Using VASP 6.6.1 with revTPSS, I obtained lattice parameter b, lattice parameter a and density of states near the Fermi level for 9 crystals of space group Pmm2 that contain tungsten. These are listed in the table. The mean atomic mass is given by the formula and was not part of the calculations.

| crystal | mean atomic mass (u) | b (Å) | a (Å) | DOS within 0.2 eV of the Fermi level (states/eV per atom) |
|---|---|---|---|---|
| TaWC2 | 97 | 2.958 | 2.856 | 0.61 |
| AgIrW2 | 167 | 4.479 | 2.747 | 0.65 |
| PtIrW2 | 189 | 4.441 | 2.737 | 0.46 |
| ZrWC2 | 75 | 3.050 | 2.870 | 0.78 |
| NbWC2 | 75 | 2.961 | 2.863 | 0.61 |
| VWC2 | 65 | 2.854 | 2.770 | 0.72 |
| Al3Ru2W3 | 104 | 4.349 | 3.079 | 0.43 |
| HfWC2 | 97 | 3.036 | 2.860 | 0.75 |
| WMoN2 | 77 | 2.878 | 2.847 | 0.52 |

I find the largest lattice parameter b for AgIrW2 (4.479 Å) and the smallest for VWC2 (2.854 Å). The lattice parameter b and the mean atomic mass tend to rise together: a larger lattice parameter b usually comes with a higher mean atomic mass. ZrWC2 and TaWC2 are an exception. ZrWC2 has the larger lattice parameter b (3.050 Å against 2.958 Å). Yet its mean atomic mass is lower, at 75 u against 97 u.